# Table: band gap, net spin moment per atom and mean nearest-neighbour distance for crystals that contain oxygen

The table below lists the band gap, net spin moment per atom and mean nearest-neighbour distance of 7 crystals that contain oxygen, which I calculated with r2SCAN+rVV10 in the unnamed plane-wave code. Whether all of these crystals can actually be made is not something these calculations reveal, and some are known only on paper.

```
crystal       structure  band gap (eV)  net moment per atom (μB)  mean nearest-neighbour distance (Å)
SrCuO2             Cmcm            0.0                      0.25                                 2.10
VClO               Pmmn            0.2                      0.67                                 2.09
La2ScFeO6           R-3            1.5                      0.50                                 2.09
TiZn2Ni2SiO8       Imm2            2.4                      0.29                                 1.83
La2MnCdO6           R-3            2.6                      0.30                                 2.03
NaMnPO4            Pnma            2.9                      0.71                                 1.73
La2MgMnO6           R-3            2.9                      0.30                                 2.01
```

Where the band gap is larger, the mean nearest-neighbour distance is mostly smaller. Not every pair fits. For La2MnCdO6 and TiZn2Ni2SiO8 the band gap is 2.6 eV and 2.4 eV, the mean nearest-neighbour distance 2.03 Å and 1.83 Å, so La2MnCdO6 has the larger mean nearest-neighbour distance in spite of its larger band gap. Of the crystals in the table, SrCuO2 has the largest mean nearest-neighbour distance (2.10 Å) and NaMnPO4 the smallest (1.73 Å).